The table below lists the change in volume per atom and distance to the site's neighbours of 9 point defects in crystals that contain oxygen, as calculated with PBE in VASP.

| crystal | crystal structure | defect | change in volume (%) | mean distance to neighbours (Å) |
|---|---|---|---|---|
| SrHfCO | R3m | N-doped, cell of 28 atoms | 0.055 | 2.4693 |
| ScGaCu2O4 | P-3m1 | Hg-doped, cell of 32 atoms | 2.412 | 2.3133 |
| GaIn3O6 | R3 | Pb-doped, cell of 40 atoms | 3.535 | 2.2811 |
| ZrHfO4 | P2_1 | Cu-doped, cell of 24 atoms | -1.020 | 2.1709 |
| AlInO3 | R32 | 4.17% N | 0.497 | 2.0715 |
| Mn2BiSbO6 | R3 | Pt-doped, cell of 30 atoms | 2.334 | 2.0638 |
| Ba2YTaO6 | Fm-3m | Mo-doped, cell of 40 atoms | -0.508 | 1.9916 |
| BeO | wurtzite | 12.5% Li, +2.4% biaxial strain in the (0001) plane | 2.035 | 1.8390 |
| Be4TeO7 | F-43m | B-doped, cell of 48 atoms | 0.627 | 1.5088 |

Of the crystals listed, Pb-doped GaIn3O6 has the largest change in volume per atom, 3.535 %, and Cu-doped ZrHfO4 has the smallest change in volume per atom, -1.020 %. For the crystals listed here, the distance to the site's neighbours and the change in volume per atom appear to be unrelated. AlInO3 with 4.17% N and Pt-doped Mn2BiSbO6 have nearly the same distance to the site's neighbours (2.0715 Å and 2.0638 Å) but clearly different changes in volume per atom (0.497 % and 2.334 %).